### Poisson's ratio, Debye temperature and density across crystals that contain fluorine

Below are calculated values of the Poisson's ratio, Debye temperature and density for 10 crystals that contain fluorine. The method throughout was PET-MAD-S 1.6, run in UPET.

| crystal | Poisson's ratio | elastic Debye temperature (K) | density (g/cm³) |
|---|---|---|---|
| NaYF4 (R-3m) | 0.238 | 429 | 3.766 |
| Na4Br3F (Pm-3m) | 0.257 | 248 | 3.079 |
| K2MgZnF6 (Fm-3m) | 0.266 | 500 | 3.634 |
| Al2InF9 (P-3m1) | 0.290 | 567 | 3.483 |
| Cs3Bi2AsF18 (P-3) | 0.294 | 150 | 4.633 |
| KTiTlF6 (P3m1) | 0.316 | 234 | 4.904 |
| AlIn2F9 (P-3m1) | 0.316 | 460 | 3.824 |
| Cs2CdPbF6 (R-3m) | 0.318 | 235 | 5.804 |
| Zn3Br4F2 (I4/mmm) | 0.335 | 214 | 4.219 |
| Cs2SeBrF6 (Fm-3m) | 0.397 | 117 | 3.953 |

Taken across the table, the crystals with the higher density mostly show the higher Poisson's ratio too. Compare KTiTlF6 and Cs2SeBrF6. Although KTiTlF6 has the higher density (4.904 g/cm³, with 3.953 g/cm³ for Cs2SeBrF6), its Poisson's ratio is lower, at 0.316 against 0.397.